This entry collects calculated values of the formation energy and density of states near the Fermi level for 14 crystals that contain zinc. All calculations were carried out in CP2K at the PBE level.

| crystal | structure | formation energy (eV/atom) | DOS within 0.2 eV of the Fermi level (states/eV per atom) |
|---|---|---|---|
| Li2NbZnO4 | P-6m2 | −1.999 | 0.054 |
| Zn2Sn2C3 | R3m | 0.981 | 0.151 |
| LiZn | Fd-3m | −0.215 | 0.313 |
| Zn2PdPt | P4/mmm | −0.527 | 0.324 |
| Li3Zn | I4/mmm | −0.109 | 0.396 |
| ZnAuGe2 | Pmn2_1 | 0.104 | 0.404 |
| Li2Zn | P6/mmm | −0.130 | 0.445 |
| Zn2Ni2AsP | P4mm | −0.082 | 0.462 |
| ZnPtSn8 | C222 | −0.059 | 0.471 |
| ZrZnP | P-62m | −0.629 | 0.560 |
| ZnNiCuPt | Pmm2 | −0.192 | 0.630 |
| BaHfZn2 | P4/mmm | −0.039 | 0.644 |
| LaZnNi | P-62m | −0.362 | 0.699 |
| Sc4ZnPb | P-6m2 | −0.277 | 1.369 |

The highest density of states near the Fermi level in the table belongs to Sc4ZnPb (1.369 states/eV per atom), the lowest to Li2NbZnO4 (0.054 states/eV per atom). No consistent relation between the formation energy and the density of states near the Fermi level can be seen in these data. A mean density of states near the Fermi level of 0.302 states/eV per atom is found for the 4 entries that contain lithium, compared with 0.571 states/eV per atom for the rest of the table.